**Tabulated density of states near the Fermi level, net spin moment per atom and degree of spin polarisation near the Fermi level for crystals that contain selenium**

Here we turn to 6 crystals that contain selenium. Their density of states near the Fermi level, net spin moment per atom and degree of spin polarisation near the Fermi level, as listed in the table, come from calculations with vdW-DF2 performed in SIESTA 5.4.2. The structures used here are those obtained from a preceding relaxation with rev-vdW-DF2. Only the mean atomic mass is independent of the calculations. It is obtained from the formula of each crystal.

```
crystal	mean atomic mass (u)	DOS within 0.2 eV of the Fermi level (states/eV per atom)	net moment per atom (μB)	degree of spin polarisation (%)
NbCrSe2S2 (P2/m)	61	0.37	0.4	16.92
VReSe4 (P-6m2)	92	0.71	0.2	19.10
Mn2SeSO (P-6m2)	47	0.45	1.2	32.05
VWSe4 (P-6m2)	92	0.14	0.2	46.96
Fe2SeSO (P-6m2)	48	1.32	1.0	56.15
V2TeSe2 (R3m)	77	1.21	0.8	94.82
```

A higher mean atomic mass generally goes along with a smaller net spin moment per atom in this table. A comparison of V2TeSe2 with NbCrSe2S2 runs the other way. With 77 u against 61 u, the mean atomic mass of V2TeSe2 is higher, while its net spin moment per atom, 0.8 μB against 0.4 μB, is larger.